Calculated density and volume per atom for crystals that contain oxygen

For 11 crystals that contain oxygen, the table gives the density and volume per atom as calculated with PBE using VASP 6.6.1. Mean atomic masses come from the chemical formulas, not from the calculations.

```
crystal,density (g/cm³),volume per atom (Å³),mean atomic mass (u)
Ca2Al2O (P6/mmm),2.0,24.86,30.02
SiO2 (P4_32_12),2.2,15.34,20.03
Si5O (I4/mmm),2.9,15.07,26.07
B3O (P6_3/mcm),2.9,6.83,12.11
Na3LaO3 (I4mm),3.4,17.90,36.55
AsO (zinc blende),4.6,16.50,45.46
SnO2 (Cm),5.9,14.18,50.24
Zn3O2 (R-3m),6.6,11.48,45.63
Sn3O (P6_322),6.8,22.87,93.03
CdPbO2 (P-3m1),9.1,16.08,87.90
HoO (WC type),10.6,14.22,90.46
```

The density and the mean atomic mass mostly rise together across the table. B3O runs against this: its density is higher than that of Ca2Al2O (2.9 g/cm³ against 2.0 g/cm³), yet its mean atomic mass is lower (12.11 u against 30.02 u).

Despite heavier atoms, Ca2Al2O has the lower density of the two. Its atoms take up more room, 24.86 Å³ per atom compared with 6.83 Å³ for B3O, and density is mean atomic mass over volume per atom. Of the crystals listed, HoO has the highest density, at 10.6 g/cm³, and Ca2Al2O the lowest, at 2.0 g/cm³.